## Table of maximum atomic spin moment and gap between filled and empty levels: point defects in crystals that contain selenium

For 6 point defects in crystals that contain selenium, GPAW 26.7.0 calculations at the HSE06@PBE level give the maximum atomic spin moment and gap between filled and empty levels shown below. The geometries come from an earlier relaxation with r2SCAN.

| crystal | crystal structure | defect | max. spin moment of an atom (μB) | gap between filled and empty levels (eV) |
|---|---|---|---|---|
| Ge2Se3S | C2 | 16.7% As | 0.3 | 0.836 |
| MgSe2 | Pa-3 | I-doped, cell of 24 atoms | 0.3 | 1.137 |
| MoSeS | – | 8.33% Bi, sheet | 0.3 | 0.635 |
| Al2CdSe4 | I-4 | Al vacancy (site 1 of 2), cell of 34 atoms | 0.2 | 1.292 |
| In2Se3 | P6_1 | Se-on-In antisite (4-fold site), cell of 30 atoms | 0.2 | 1.046 |
| Na4SeSO8 | F222 | Cl-doped, cell of 28 atoms | 0.1 | 1.721 |

The gap between filled and empty levels is largest for Cl-doped Na4SeSO8, at 1.721 eV, and smallest for MoSeS with 8.33% Bi, at 0.635 eV. Crystals with a larger gap between filled and empty levels mostly have a smaller maximum atomic spin moment. I-doped MgSe2 and the Se-on-In antisite in In2Se3 break the pattern. The gap between filled and empty levels of I-doped MgSe2 is larger (1.137 eV against 1.046 eV), but its maximum atomic spin moment is larger (0.3 μB against 0.2 μB).